For 10 films with (100) faces, the table reports surface energy, mean nearest-neighbour distance and ionisation energy. All entries come from WC calculations run in SIESTA.

```
crystal,crystal structure,film,surface energy (J/m²),mean nearest-neighbour distance (Å),ionisation energy (eV)
In3As2N(100),Imm2,4.0 Å,0.51,2.27,5.25
GaIn2P3(100),I-4m2,8.1 Å,0.73,2.46,5.07
LaVO4(100),I4_1/amd,3.8 Å,0.54,1.83,6.69
GeSnO4(100),Cmmm,12.9 Å,1.16,1.93,7.89
Cs4PF(100),Pmn2_1,5.7 Å,0.19,2.84,0.48
NaZnSb(100),P4/nmm,6.6 Å,0.53,2.81,3.32
TiO2(100),rutile,13.9 Å,0.89,1.87,7.46
HfTiO4(100),I-4m2,7.8 Å,0.81,1.90,6.74
Y2Si3N4O3(100),P-42_1m,3.8 Å,1.95,1.79,4.94
KAuS(100),Cmcm,9.4 Å,0.28,2.61,4.18
```

Among all entries, Cs4PF(100) shows the largest mean nearest-neighbour distance (2.84 Å) and Y2Si3N4O3(100) the smallest (1.79 Å). Across the table, mean nearest-neighbour distance mostly falls as surface energy increases, so a higher surface energy tends to mean a smaller mean nearest-neighbour distance. Consider GeSnO4(100) and LaVO4(100). Although the surface energy of GeSnO4(100) is higher (1.16 J/m² against 0.54 J/m²), its mean nearest-neighbour distance is larger: 1.93 Å against 1.83 Å. For LaVO4(100) and NaZnSb(100), the surface energy hardly differs (0.54 J/m² against 0.53 J/m²), while the mean nearest-neighbour distance does (1.83 Å against 2.81 Å).